### How crystals of space group Cmmm differ in degrees of spin polarisation near the Fermi level

For 6 crystals of space group Cmmm, the degrees of spin polarisation near the Fermi level shown below come from calculations with r2SCAN, run in GPAW. Unlike the other columns, the mean atomic mass needs no calculation, since the formula alone fixes it.

```
crystal     mean atomic mass (u)  degree of spin polarisation (%)
SrCo2O3                       42                            56.84
Mn4AlInB4                     40                            53.36
SrNi2O3                       42                            40.87
GaFe5                         58                            34.88
Ni2PbO3                       62                            32.99
Al4CoPtRu2                    71                             2.22
```

By and large, the higher the mean atomic mass, the lower the degree of spin polarisation near the Fermi level. The tendency has exceptions, among them SrCo2O3 and Mn4AlInB4. Although the mean atomic mass of SrCo2O3 is higher, at 42 u against 40 u, its degree of spin polarisation near the Fermi level is higher: 56.84 % against 53.36 %.